Estimated Vickers hardness and mean nearest-neighbour distance for a set of crystals of three elements

We calculated the estimated Vickers hardness and mean nearest-neighbour distance of 10 crystals of three elements with MACE-MPA-0. The runs were done in MACE. The table shows the results. The mean atomic mass comes from the formula, not from the calculations.

\begin{tabular}{lrrr}
\hline
crystal & mean atomic mass (u) & estimated Vickers hardness (GPa) & mean nearest-neighbour distance (Å) \\
\hline
Al3InSb4 (Pmm2) & 85 & 3.40 & 2.7025 \\
SiGe7Sn2 (Cm) & 77 & 4.41 & 2.4846 \\
GaAlAs2 (P-4m2) & 62 & 5.15 & 2.4778 \\
Al2GaAs3 (Cm) & 58 & 5.23 & 2.4765 \\
Si4GeC (P3m1) & 33 & 5.12 & 2.1509 \\
Al3P2N (Pm) & 26 & 7.12 & 2.1090 \\
B4AsP3 (P-43m) & 26 & 15.19 & 1.9839 \\
AlGa5N6 (Cm) & 38 & 15.43 & 1.9435 \\
Al5InN6 (P31m) & 28 & 14.98 & 1.9182 \\
B3PN2 (Cmc2\_1) & 15 & 16.23 & 1.6893 \\
\hline
\end{tabular}

The estimated Vickers hardness and the mean nearest-neighbour distance tend to move in opposite directions. A higher estimated Vickers hardness mostly goes with a smaller mean nearest-neighbour distance. Compare GaAlAs2 and Si4GeC. GaAlAs2 has a higher estimated Vickers hardness, 5.15 GPa against 5.12 GPa. Yet its mean nearest-neighbour distance is larger, 2.4778 Å against 2.1509 Å.